## Table of band gap, formation energy and effective hole mass for crystals that contain magnesium

For 11 crystals that contain magnesium, the band gap, formation energy and effective hole mass given here come from PBE calculations run in CP2K. The mean atomic mass is not a calculated result but follows from the formula.

```
crystal            band gap (eV)  mean atomic mass (u)  formation energy (eV/atom)  hole mass (mₑ)
MgPb4Te2Se3 (Cm)           0.718                 134.5                       -0.57             0.2
SrMg2N2 (P-3m1)            1.666                  32.8                       -0.66             0.4
MgCd2Te2Se (Cm)            0.816                  97.2                       -0.71             0.2
MgZnCd2Se4 (I-4)           1.017                  78.8                       -0.79             0.2
MgZn4S5 (R3m)              2.105                  44.6                       -0.92             0.5
Mg2ZrSnS6 (R3)             0.865                  45.1                       -1.07             1.2
MgP2O6 (P4_2/mnm)          1.979                  20.2                       -1.78             1.8
CaMgWMoO8 (I-4)            3.148                  39.3                       -2.44             2.1
MgSiO3 (R-3c)              3.612                  20.1                       -2.48             2.8
MgTiO3 (R3c)               3.426                  24.0                       -2.91             2.1
MgHfSi2O7 (C2)             4.951                  33.7                       -2.97             2.6
```

In general, the effective hole mass is smaller where the formation energy is higher. Compare SrMg2N2 with MgZnCd2Se4: the formation energy is -0.66 eV/atom against -0.79 eV/atom, while the effective hole mass is 0.4 mₑ against 0.2 mₑ, so the effective hole mass of SrMg2N2 is larger despite its higher formation energy. The mean effective hole mass is 2.3 mₑ for the 5 crystals that contain oxygen and 0.5 mₑ for all others.